Formation energy, volume per atom and Young's modulus of crystals that contain tin: calculated values

The table below lists the formation energy, volume per atom and Young's modulus of 10 crystals that contain tin. All values were calculated with SevenNet-0 in SevenNet.

| crystal | structure | formation energy (eV/atom) | volume per atom (Å³) | Young's modulus (GPa) |
|---|---|---|---|---|
| Ni2AuSn3 | P6_3/mmc | -0.267 | 19.31 | 63.65 |
| V6SnPb | Pm-3 | 0.110 | 15.54 | 114.06 |
| ZnInNiSn | P3m1 | -0.170 | 19.45 | 50.50 |
| CdSnP2 | Amm2 | -0.068 | 26.49 | 35.38 |
| BaAl2SnO6 | P4/mmm | -2.263 | 11.23 | 82.88 |
| GeSn4C3 | P-43m | 0.786 | 18.79 | 93.56 |
| Li2SnTe3 | Cc | -0.593 | 32.70 | 17.24 |
| MgZnSn2As4 | Aem2 | -0.245 | 27.65 | 41.90 |
| Sr3Ru2SnO9 | P4/mmm | -1.913 | 13.09 | 165.54 |
| Si5Ge2SnC4 | P3m1 | 0.255 | 14.35 | 128.04 |

- A higher Young's modulus is, for the most part, accompanied by a smaller volume per atom.
- One deviation concerns V6SnPb and BaAl2SnO6. The Young's modulus is higher for V6SnPb, at 114.06 GPa against 82.88 GPa, but the volume per atom of V6SnPb, 15.54 Å³, is larger than that of BaAl2SnO6, 11.23 Å³.
- The Young's modulus ranges from 17.24 GPa for Li2SnTe3 to 165.54 GPa for Sr3Ru2SnO9.